The table below lists the band gap and volume per atom of 8 crystals of two elements, all calculated with revM06 in VASP.

```
crystal,structure,band gap (eV),volume per atom (Å³)
Ga2O3,R-3c,6.87,9.7
Ca2C,antifluorite,2.15,20.8
YN,rock salt,2.74,14.7
Mg2C,antifluorite,2.86,13.0
HgSe,wurtzite,1.25,29.5
HgS,wurtzite,1.82,26.2
HgTe,wurtzite,1.38,35.2
Al2O3,R-3c,10.64,8.4
```

HgTe has the largest volume per atom in the table at 35.2 Å³, while Al2O3 has the smallest at 8.4 Å³. On the whole, a larger band gap goes along with a smaller volume per atom in this set. The trend breaks for HgTe relative to HgSe, where a larger band gap (1.38 eV rather than 1.25 eV) comes with a volume per atom that is larger, namely 35.2 Å³ rather than 29.5 Å³. Splitting the table, the 3 crystals that contain mercury come to a mean volume per atom of 30.3 Å³, and the others to 13.3 Å³.